## Crystals of space group Pnma and their calculated band gaps

The following table covers 9 crystals of space group Pnma. Their band gaps are not measured values but results of HSE06@PBE calculations that I carried out with GPAW. Before these calculations, I relaxed the crystal structures with PBE+D3(BJ). The mean atomic mass follows directly from the formula and does not depend on the calculations.

```json
[
  {"crystal": "AlHO2", "band gap (eV)": 7.687, "mean atomic mass (u)": 15},
  {"crystal": "SbSBr", "band gap (eV)": 2.301, "mean atomic mass (u)": 78},
  {"crystal": "SbSI", "band gap (eV)": 2.226, "mean atomic mass (u)": 94},
  {"crystal": "SbSeI", "band gap (eV)": 1.951, "mean atomic mass (u)": 109},
  {"crystal": "SbSeBr", "band gap (eV)": 1.746, "mean atomic mass (u)": 94},
  {"crystal": "In2Se3", "band gap (eV)": 1.546, "mean atomic mass (u)": 93},
  {"crystal": "P2S3", "band gap (eV)": 1.209, "mean atomic mass (u)": 32},
  {"crystal": "BiSbSe3", "band gap (eV)": 1.162, "mean atomic mass (u)": 114},
  {"crystal": "P2Se3", "band gap (eV)": 0.879, "mean atomic mass (u)": 60}
]
```

AlHO2 has the largest band gap in the table, at 7.687 eV, while P2Se3 has the smallest, at 0.879 eV. Sorting the crystals by band gap does not bring their mean atomic masses into any recognizable pattern.